We calculated the formation energy and band gap for 8 crystals that contain selenium with r2SCAN in GPAW 26.7.0. The results are given in the table. Unlike the other columns, the mean atomic mass was not calculated but taken from the chemical formula.

```json
[
  {"crystal": "Hg3SnTe2Se2 (Pmmm)", "formation energy (eV/atom)": -0.19, "band gap (eV)": 0.00, "mean atomic mass (u)": 141.70},
  {"crystal": "Bi2Se2IBr (Pmn2_1)", "formation energy (eV/atom)": -0.63, "band gap (eV)": 1.81, "mean atomic mass (u)": 130.45},
  {"crystal": "Zn3Cd3Te5Se (P3m1)", "formation energy (eV/atom)": -0.56, "band gap (eV)": 0.75, "mean atomic mass (u)": 104.20},
  {"crystal": "MgAu2GeSe4 (I-42m)", "formation energy (eV/atom)": -0.39, "band gap (eV)": 0.00, "mean atomic mass (u)": 100.84},
  {"crystal": "Sn3TeSeS (P3m1)", "formation energy (eV/atom)": -0.35, "band gap (eV)": 0.28, "mean atomic mass (u)": 99.13},
  {"crystal": "Cd4TeSeS2 (P1)", "formation energy (eV/atom)": -0.72, "band gap (eV)": 0.94, "mean atomic mass (u)": 90.04},
  {"crystal": "NbCu3Se4 (I-42m)", "formation energy (eV/atom)": -0.46, "band gap (eV)": 0.32, "mean atomic mass (u)": 74.93},
  {"crystal": "Zn3CdSe2S2 (Cmm2)", "formation energy (eV/atom)": -0.87, "band gap (eV)": 1.81, "mean atomic mass (u)": 66.33}
]
```

We split the table into the 3 crystals that contain cadmium and the others. The mean band gap was 1.17 eV for the first group and 0.48 eV for the second. Crystals with a larger band gap mostly had a lower formation energy, though the tendency was not strict. One exception was Bi2Se2IBr. Its band gap of 1.81 eV was larger than the 0.94 eV of Cd4TeSeS2, but its formation energy of −0.63 eV/atom was higher than the −0.72 eV/atom of Cd4TeSeS2.